# Crystals that contain carbon: calculated quasiparticle mass enhancement, maximum lasting d-shell moment, maximum instantaneous d-shell moment and Sommerfeld coefficient

Calculations with PBEsol+DMFT in w2dynamics supply the quasiparticle mass enhancement, maximum lasting d-shell moment, maximum instantaneous d-shell moment and Sommerfeld coefficient of the 14 crystals that contain carbon gathered in the following table. Structural relaxation preceded these calculations and was done with r2SCAN. The DMFT results are for the paramagnetic state at 600 K.

| crystal | mass enhancement | max. lasting moment of a d shell (μB) | max. instantaneous moment of a d shell (μB) | Sommerfeld coefficient γ (mJ/(K²·mol of atoms)) |
|---|---|---|---|---|
| AlFe6SnC2 (Fm-3m) | 2.335 | 0.87 | 1.92 | 11.76 |
| Ti3SnC (Pm-3m) | 1.286 | 0.25 | 1.63 | 2.60 |
| Mo2AsC (Pmm2) | 1.133 | 0.17 | 1.76 | 1.29 |
| Ti6AlSnC2 (Fm-3m) | 1.214 | 0.15 | 1.61 | 1.90 |
| NbSi3C4 (P3m1) | 1.071 | 0.14 | 1.63 | 0.82 |
| V6CN2 (P-31m) | 1.275 | 0.13 | 1.80 | 1.63 |
| TiWSiC (R3m) | 1.066 | 0.12 | 1.57 | 1.92 |
| Mo2C (Pnnm) | 1.107 | 0.09 | 1.74 | 1.57 |
| Ta2Nb2CN (P3m1) | 1.052 | 0.09 | 1.69 | 1.09 |
| Mo2C (CdI2 type) | 1.106 | 0.07 | 1.75 | 1.21 |
| TiTaAlC (P-6m2) | 1.069 | 0.05 | 1.55 | 0.82 |
| Zn2Ni6C (Fm-3m) | 1.304 | 0.02 | 1.00 | 0.38 |
| TiC (WC type) | 1.057 | 0.00 | 1.51 | 0.34 |
| TaNbWC3 (P3m1) | 1.022 | 0.00 | 1.65 | 0.99 |

As a rule, the maximum lasting d-shell moment tends to be larger where the Sommerfeld coefficient is larger. Against this tendency, TiWSiC has a larger Sommerfeld coefficient than Mo2AsC (1.92 mJ/(K²·mol of atoms) against 1.29 mJ/(K²·mol of atoms)) but a smaller maximum lasting d-shell moment (0.12 μB against 0.17 μB).

Splitting the table, the 3 crystals that contain tin average 5.42 mJ/(K²·mol of atoms) in Sommerfeld coefficient, and the rest 1.10 mJ/(K²·mol of atoms). At the top of the range in Sommerfeld coefficient stands AlFe6SnC2 with 11.76 mJ/(K²·mol of atoms), while TiC, with 0.34 mJ/(K²·mol of atoms), sits at the bottom.